# Lattice parameter a and elastic constant C44 across crystals of the Cu3Au type

We calculated the lattice parameter a and elastic constant C44 of 15 crystals of the Cu3Au type with r2SCAN, using VASP, and collected the results in the table below.

```
crystal   a (Å)  C44 (GPa)
NbCo3    3.6132      175.9
TiPt3    3.9236      146.6
FeNi3    3.5132      142.3
ZrCo3    3.7231      105.6
CoNi3    3.4851      104.3
ThRh3    4.1063       86.2
Cd3Mo    4.2157       70.4
TaAg3    4.1325       49.4
LaGe3    4.4395       47.4
YGa3     4.2473       40.5
LaSn3    4.7931       36.9
Mn3Pb    4.1780       32.3
YSn3     4.6945       29.2
La3Sn    5.0470       29.0
CaTl3    4.8281       17.9
```

Crystals with a higher elastic constant C44 tend to have a smaller lattice parameter a. TiPt3 and CoNi3 are an exception. TiPt3 has a higher elastic constant C44 than CoNi3 (146.6 GPa and 104.3 GPa), but a larger lattice parameter a (3.9236 Å and 3.4851 Å). Another exception is LaGe3 compared with Mn3Pb. Its elastic constant C44 is higher, 47.4 GPa against 32.3 GPa. Its lattice parameter a, at 4.4395 Å, is nonetheless larger than that of Mn3Pb, at 4.1780 Å.